### Point defects in crystals that contain silicon: maximum atomic spin moment and gap between filled and empty levels

This table contains the maximum atomic spin moment and gap between filled and empty levels of 12 point defects in crystals that contain silicon. All values were obtained from calculations with RPBE in GPAW 26.7.0. Structural relaxation had been carried out beforehand with PBEsol, and the resulting structures were used without further change.

```
crystal    crystal structure                                           defect  max. spin moment of an atom (μB)  gap between filled and empty levels (eV)
SiGeO4                  Pmmm                                         16.7% Fe                             1.599                                     0.637
Si2SnO6                   C2                     Sn vacancy, cell of 35 atoms                             0.489                                     0.525
CoSi                      R3  25% Fe, +1.6% biaxial strain in the (111) plane                             0.438                                     0.000
SiGeSnN4                  Pm       Ge vacancy (site 2 of 2), cell of 27 atoms                             0.354                                     0.000
Si3Ge3N8                  Pm       Ge vacancy (site 3 of 3), cell of 27 atoms                             0.349                                     0.000
In2SiGeO7                 Cm                     In vacancy, cell of 32 atoms                             0.349                                     0.000
SnSiO4                  P2_1                        P-doped, cell of 24 atoms                             0.329                                     1.348
SiGe5N8                  I-4       Ge vacancy (site 2 of 2), cell of 27 atoms                             0.262                                     0.099
Zr3Si3N8                  R3                     Zr vacancy, cell of 27 atoms                             0.214                                     0.105
SiO2                  P3_221                Cu interstitial, cell of 28 atoms                             0.190                                     0.316
SiSnSe2S2                 C2                                           25% Cl                             0.189                                     0.149
Si5Ge4Sn3               P3m1       Si vacancy (site 4 of 5), cell of 35 atoms                             0.000                                     0.000
```

Among the 5 crystals that contain oxygen, the gap between filled and empty levels averages 0.565 eV, whereas the remaining crystals average 0.050 eV. Within this table, the maximum atomic spin moment and the gap between filled and empty levels show no clear relation to each other.